Listed below are 14 point defects in crystals that contain phosphorus together with their distance to the site's neighbours and change in volume per atom, as calculated with MACE-MPA-0 in MACE 0.3.16.

```
crystal    crystal structure                                                                defect  mean distance to neighbours (Å)  change in volume (%)
K4HgP2                  R-3m                                            Na-doped, cell of 28 atoms                            3.562                -1.596
Li2ZnCdP2                R3m                                                              14.3% Bi                            2.982                 1.635
Pd5SnP                P4/mmm                                            In-doped, cell of 28 atoms                            2.883                -0.062
MoP                  WC type                                            In-doped, cell of 36 atoms                            2.613                 1.397
AlSiP3                  Pnma                                            Sb-doped, cell of 40 atoms                            2.575                 1.589
AlInAsP                 P3m1                                            Si-doped, cell of 36 atoms                            2.503                 0.068
Ga4AsP3                   Cm                                                              8.33% Si                            2.366                 0.614
InP              zinc blende                                            Ru-doped, cell of 32 atoms                            2.327                -2.502
B3Sb2P                  P3m1    Te-doped, +1% biaxial strain in the (0001) plane, cell of 24 atoms                            2.278                -0.260
GaB4P5                    Cm                                            Te-doped, cell of 30 atoms                            2.236                 3.348
InPS4                     C2  Si-doped, +0.75% biaxial strain in the (100) plane, cell of 30 atoms                            2.127                 0.401
V2PC                P6_3/mmc                                                              6.25% Cr                            2.030                -0.372
B2PN                     R3m                                            Ge-doped, cell of 28 atoms                            2.004                 0.452
B3PN2                   P3m1                                                                 25% O                            1.805                 0.962
```

The change in volume per atom is largest for Te-doped GaB4P5 (3.348 %) and smallest for Ru-doped InP (-2.502 %). Knowing the distance to the site's neighbours of a crystal here tells us little about its change in volume per atom, since the two do not appear to be related in any clear way.